Calculations with HSE06, run in VASP, supplied the maximum atomic spin moment and maximum gap near the Fermi level of the 17 point defects in crystals that contain fluorine collected in the table below. The geometry of each crystal came from an earlier relaxation with PBEsol, a method other than the one used for the values here.

| crystal | crystal structure | defect | max. spin moment of an atom (μB) | max. gap near the Fermi level (eV) |
|---|---|---|---|---|
| SrF2 | I4/mmm | Sr vacancy, −2.25% biaxial strain in the (001) plane, cell of 23 atoms | 0.22 | 8.315 |
| Li4NF | I4_1/a | F interstitial, cell of 25 atoms | 0.26 | 2.568 |
| CaF2 | fluorite | Gd-doped, cell of 24 atoms | 7.26 | 8.615 |
| NaCoF4 | Cmmm | 25% O | 2.04 | 2.934 |
| NaHF2 | R-3m | Pt-doped, cell of 32 atoms | 0.87 | 3.442 |
| Mn3NiF8 | P2/m | Ni-on-Mn antisite (site 2 of 2), cell of 24 atoms | 4.64 | 4.335 |
| LuSc2F9 | Cmmm | Lu interstitial, cell of 25 atoms | 0.27 | 6.064 |
| LiNbF6 | R-3 | Li vacancy, cell of 31 atoms | 0.10 | 6.733 |
| AlTlF4 | P4/mmm | 12.5% O | 0.66 | 3.039 |
| ZnF2 | P4_2/mnm | F interstitial, cell of 25 atoms | 0.46 | 3.146 |
| CsAs4F13 | I-4 | S-doped, cell of 36 atoms | 0.34 | 3.021 |
| Mg3CdF8 | Cmcm | Na-doped, cell of 24 atoms | 0.18 | 6.803 |
| MnNi3F8 | P2/m | Mn-on-Ni antisite (site 1 of 2), cell of 24 atoms | 4.61 | 4.241 |
| Cs2LiGaH4F2 | C2/m | Ti-doped, cell of 40 atoms | 0.83 | 3.627 |
| PbF2 | R-3m | 25% Bi, −3% biaxial strain in the (111) plane | 0.58 | 3.911 |
| SnPbF4 | C222_1 | Al-doped, cell of 24 atoms | 0.16 | 2.904 |
| BaAlBO3F2 | P-62c | La-doped, cell of 48 atoms | 0.63 | 7.790 |

The maximum gap near the Fermi level spans a range from 2.568 eV for the F interstitial in Li4NF up to 8.615 eV for Gd-doped CaF2. Comparing the maximum atomic spin moment with the maximum gap near the Fermi level reveals no obvious pattern among these crystals.